### Overview of films that contain gallium with calculated electron affinity, ionisation energy and band gap

This table gives calculated values, not measured ones: the electron affinity, ionisation energy and band gap of 17 films that contain gallium, obtained with PBE+D3 in SIESTA. Before these calculations, we relax all crystal structures with PBE.

| crystal | crystal structure | film | electron affinity (eV) | ionisation energy (eV) | band gap (eV) |
|---|---|---|---|---|---|
| Na2LiGaAs2(110) | Cmce | 9.2 Å | 3.13 | 3.9 | 0.739 |
| AlGa4P5(100) | I-4 | 8.7 Å | 3.28 | 4.5 | 1.215 |
| Al2Ga2InSb5(11-20) | R3m | 8.9 Å | 3.72 | 4.6 | 0.834 |
| AlGa3Sb2As2(11-20) | P3m1 | 10.5 Å | 3.77 | 4.7 | 0.943 |
| Ga5As3P2(11-20) | R3m | 8.0 Å | 3.80 | 5.0 | 1.202 |
| AlGaInAs3(010) | Cm | 8.3 Å | 3.70 | 5.0 | 1.333 |
| GaIn2P3(100) | I-4m2 | 8.2 Å | 3.83 | 5.1 | 1.304 |
| GaP(110) | zinc blende | 9.7 Å | 4.13 | 5.2 | 1.043 |
| GaInAsP(11-20) | P3m1 | 6.2 Å | 4.15 | 5.3 | 1.111 |
| GaAlN2(010) | Cm | 4.8 Å | 3.79 | 5.4 | 1.578 |
| Al2GaP3(100) | I-4m2 | 5.8 Å | 4.93 | 5.4 | 0.453 |
| AlGa3S6(010) | Cm | 3.7 Å | 4.07 | 5.5 | 1.384 |
| GaAlP2(010) | Pmc2_1 | 6.7 Å | 3.84 | 5.5 | 1.634 |
| GaN(10-10) | wurtzite | 11.2 Å | 4.02 | 5.5 | 1.521 |
| InGaZnO4(11-20) | R3m | 8.4 Å | 4.70 | 6.1 | 1.371 |
| Ga2O3(100) | C2/m | 12.1 Å | 5.05 | 7.0 | 1.928 |
| AlGaO3(11-20) | R3c | 9.9 Å | 4.93 | 7.0 | 2.096 |

AlGaO3(11-20) has the largest band gap in the table, at 2.096 eV, and Al2GaP3(100) the smallest, at 0.453 eV. Crystals with a higher ionisation energy mostly have a larger band gap as well.

Counter to this tendency, the band gap of Al2GaP3(100) (0.453 eV) is smaller than that of AlGa4P5(100) (1.215 eV), even though the ionisation energy of Al2GaP3(100) is higher (5.4 eV vs 4.5 eV). The 3 crystals that contain oxygen have a mean band gap of 1.798 eV, the others a mean of 1.164 eV.